### Minimum direct gaps across crystals of space group P-3, computed values

For 10 crystals of space group P-3 we computed the minimum direct gaps with HSE06@PBE in GPAW, and the results are collected in the table. Before these calculations, the structures had already been relaxed with PBEsol. The mean atomic mass is not a calculated property here. It is taken straight from the composition given by the formula.

| crystal | mean atomic mass (u) | minimum direct gap (eV) |
|---|---|---|
| K2SnF6 | 34.54 | 7.7 |
| BaAl2Si2O8 | 28.88 | 6.9 |
| BaGa2Si2O8 | 35.46 | 6.2 |
| Ba3P6N8O6 | 35.04 | 6.1 |
| CsSbP2O8 | 37.05 | 5.2 |
| K2TeO3 | 42.30 | 5.0 |
| Mg4Ta2O9 | 40.21 | 2.6 |
| K2SnAs2S6 | 49.01 | 2.4 |
| Na2SnAs2S6 | 46.08 | 2.3 |
| Tl2SnAs2S6 | 79.06 | 1.9 |

- Sorted from the largest minimum direct gap to the smallest minimum direct gap, the list starts with K2SnF6 at 7.7 eV and ends with Tl2SnAs2S6 at 1.9 eV.
- Crystals with a higher mean atomic mass tend to have a smaller minimum direct gap, though this is not a strict rule.
- An example that breaks the trend is K2SnF6, which has a higher mean atomic mass than BaAl2Si2O8 (34.54 u and 28.88 u) but a minimum direct gap that is larger (7.7 eV and 6.9 eV).

A word of caution: whether each of these crystals can be made is not something these calculations show. Some exist only on paper.